### Point defects in crystals that contain molybdenum compared by distance to the site's neighbours, substitution energy and change in volume per atom

We calculated the distance to the site's neighbours, substitution energy and change in volume per atom of 11 point defects in crystals that contain molybdenum with MACE-MPA-0, running the calculations in MACE 0.3.16. The table gathers the results.

```
crystal    crystal structure                      defect  mean distance to neighbours (Å)  substitution energy (eV)  change in volume (%)
Mo3Sn                  Pm-3n  Pb-doped, cell of 32 atoms                             2.89                      1.51                  0.37
MoP                  WC type   S-doped, cell of 36 atoms                             2.43                      0.47                 −0.15
TiTaMo6               P4/mmm  Pb-doped, cell of 32 atoms                             2.82                      2.98                  1.35
Ru6WMo                 P-6m2  Fe-doped, cell of 24 atoms                             2.71                      0.45                 −0.80
HfMoC2                 P-3m1  Zr-doped, cell of 36 atoms                             2.35                      0.35                  0.19
Ti2NbMoN4              P-3m1  Sb-doped, cell of 32 atoms                             2.30                      4.41                  2.21
Mo3Si                  Pm-3n  As-doped, cell of 32 atoms                             2.79                      1.29                  0.36
TiAl4Mo                 C2/m   V-doped, cell of 24 atoms                             2.79                     −0.02                 −0.62
TiAl3Mo3                  R3  Zr-doped, cell of 35 atoms                             2.83                      0.66                  1.09
HfMoAs2                 Imm2  Se-doped, cell of 36 atoms                             2.66                      0.24                  0.21
TaMoN2                  P3m1   W-doped, cell of 32 atoms                             2.20                      0.35                 −0.01
```

Scanning the substitution energy column, you will find the largest value for Sb-doped Ti2NbMoN4, at 4.41 eV, and the smallest for V-doped TiAl4Mo, at −0.02 eV. A crystal with a larger change in volume per atom will, more often than not, also have a higher substitution energy. Not every pair follows this rule. Se-doped HfMoAs2 has a larger change in volume per atom than S-doped MoP (0.21 % against −0.15 %), yet its substitution energy is lower: 0.24 eV against 0.47 eV. A mean substitution energy of 2.01 eV for the 4 crystals that contain titanium stands against 0.67 eV for all the others. The defect energies are for neutral defects, with atoms exchanged with the pure elements.